This table holds calculated defect formation energy and maximum shift of a host atom for 12 point defects in crystals that contain copper. I ran the calculations in UPET at the PET-MAD-S 1.6 level.

| crystal | crystal structure | defect | defect formation energy (eV) | max. shift of a host atom (Å) |
|---|---|---|---|---|
| KCu4S3 | P4/mmm | K vacancy, cell of 31 atoms | 2.640 | 0.05 |
| ZnCu | R-3m | Cu vacancy, cell of 31 atoms | 0.916 | 0.05 |
| Cu2ZnSnSe4 | I-4 | Cu vacancy (site 2 of 2), cell of 31 atoms | 0.352 | 0.08 |
| CuPd3 | I4/mmm | C interstitial, cell of 33 atoms | 0.944 | 0.08 |
| Cu2GeSe3 | Cc | Cu-on-Ge antisite, cell of 36 atoms | 0.208 | 0.10 |
| CuAu6 | R-3m | Au-on-Cu antisite, cell of 28 atoms | 0.051 | 0.11 |
| ZnCuS2 | P3m1 | Li interstitial, +2% biaxial strain in the (0001) plane, cell of 37 atoms | -2.194 | 0.13 |
| Al6Cu2Ru | P-3m1 | Al-on-Ru antisite, cell of 36 atoms | 1.516 | 0.13 |
| CaCu5 | P6/mmm | Cu-on-Ca antisite, cell of 36 atoms | 1.254 | 0.32 |
| BaCuAs | P6_3/mmc | F interstitial, cell of 25 atoms | -4.026 | 0.37 |
| Cu4SnP10 | R3m | P vacancy (site 4 of 4), cell of 29 atoms | 1.970 | 0.45 |
| MgCuPI | Pmm2 | P vacancy, cell of 31 atoms | 0.469 | 1.39 |

The maximum shift of a host atom and the defect formation energy do not appear to be related in any clear way here. Of the crystals listed, the K vacancy in KCu4S3 has the highest defect formation energy (2.640 eV) and the F interstitial in BaCuAs the lowest defect formation energy (-4.026 eV).